## Formation energy, Debye temperature and mean nearest-neighbour distance for a set of crystals that contain lithium

Below are the formation energy, Debye temperature and mean nearest-neighbour distance of 14 crystals that contain lithium. All values come from SevenNet-0 calculations run in SevenNet.

| crystal | structure | formation energy (eV/atom) | elastic Debye temperature (K) | mean nearest-neighbour distance (Å) |
|---|---|---|---|---|
| Li2NbBiO6 | R-3 | −1.8348 | 458.5 | 2.009 |
| Ba2LiGaO4 | P4/mmm | −2.1417 | 328.2 | 2.126 |
| Li2MgAg | Pmmm | −0.1388 | 220.6 | 2.801 |
| Li2AlGaO4 | C2/m | −2.3723 | 659.4 | 1.996 |
| Li2MgSnSe4 | Pc | −0.9536 | 187.2 | 2.559 |
| LiBiTe2 | R-3m | −0.5636 | 167.5 | 3.066 |
| LiGaSe2 | I-42d | −0.9157 | 219.9 | 2.481 |
| Ba2LiScO4 | P4/mmm | −2.6997 | 368.6 | 2.157 |
| Li2MgSnSe2S2 | Pc | −1.0035 | 227.9 | 2.471 |
| LiAgCl2 | Pmn2_1 | −1.2047 | 158.4 | 2.449 |
| LiInO | C2/m | −1.1349 | 230.6 | 2.032 |
| Li2CuAuO2 | Fmmm | −1.1187 | 289.6 | 1.940 |
| LiScRhSb | F-43m | −0.8267 | 222.8 | 2.795 |
| Li2CdSnS4 | I-42m | −0.8659 | 248.5 | 2.453 |

As a rule of thumb for this table, the higher the Debye temperature, the smaller the mean nearest-neighbour distance, although the trend is not strict. For LiScRhSb against LiAgCl2 it works the other way: the higher Debye temperature belongs to LiScRhSb (222.8 K against 158.4 K), but the mean nearest-neighbour distance of LiScRhSb is larger (2.795 Å against 2.449 Å). The Debye temperature is highest for Li2AlGaO4 (659.4 K) and lowest for LiAgCl2 (158.4 K). The 6 crystals that contain oxygen have a mean Debye temperature of 389.1 K, compared with 206.6 K for the others.